Crystals of space group P-3m1 that contain sulfur: band gaps

For 8 crystals of space group P-3m1 that contain sulfur, we calculated the band gaps with WC in FLEUR, and the results are listed in the table. Before these calculations, the structures had been relaxed with r2SCAN, which is not the method used for the values here. The mean atomic mass follows from the formula of each crystal and was not calculated.

```
crystal  mean atomic mass (u)  band gap (eV)
In3Te2S                 105.3          0.000
Sn2PbS3                  90.1          0.000
Bi2SbS3                 106.0          0.000
Pb3Se2S                 135.3          0.288
Zr2As2S                  72.9          0.447
Zr2SN2                   48.5          0.542
MgCdS2                   50.2          1.313
Sr2CaS3                  51.9          2.317
```

As a rule, the crystals with a higher mean atomic mass have a smaller band gap, though the rule is not strict. Pb3Se2S and In3Te2S run against this: Pb3Se2S has the higher mean atomic mass (135.3 u against 105.3 u), yet its band gap is larger (0.288 eV against 0.000 eV).